### Comparing crystals of space group P3m1 by maximum zone-centre phonon frequency without LO shift and elastic constant C11

What follows is a set of 18 crystals of space group P3m1, with the maximum zone-centre phonon frequency without LO shift and elastic constant C11 of each worked out by calculation with PBEsol in VASP 6.6.1.

```
crystal      max. phonon at Γ, no LO shift (cm⁻¹)  C11 (GPa)
CaAlSiH                                      1186     157.16
Ga3As2P                                       354     143.36
InAuSb2                                       172      46.55
ZrHfCO                                        642     444.91
YZnAgP2                                       303     172.76
ZnCd2SeS2                                     301      94.06
LaYSe3                                        195      82.99
Mg3Zn2CdTe6                                   284      60.60
Hg4TeS3                                       272      72.13
LuScO3                                        550     288.38
Zn5CdTe5S                                     306      78.49
HgSnS2                                        345      78.72
Al3AsPN                                       664     136.87
CaZnTeSe                                      236      51.05
InBSbN                                        852     171.28
TaNbN                                         560     459.97
In3Sb2P                                       291      80.52
Al3CoNiRu                                     380     345.19
```

Of all the crystals here, CaAlSiH has the highest maximum zone-centre phonon frequency without LO shift, at 1186 cm⁻¹, and InAuSb2 the lowest maximum zone-centre phonon frequency without LO shift, at 172 cm⁻¹. As a loose trend, the elastic constant C11 is higher in those crystals whose maximum zone-centre phonon frequency without LO shift is higher.

The trend is not without exceptions. The maximum zone-centre phonon frequency without LO shift of CaAlSiH is higher than that of TaNbN, 1186 cm⁻¹ compared with 560 cm⁻¹, but the elastic constant C11 of CaAlSiH is lower: 157.16 GPa against 459.97 GPa. The maximum zone-centre phonon frequency without LO shift of LuScO3 (550 cm⁻¹) is close to that of TaNbN (560 cm⁻¹), but the elastic constant C11 is not: 288.38 GPa for LuScO3, 459.97 GPa for TaNbN.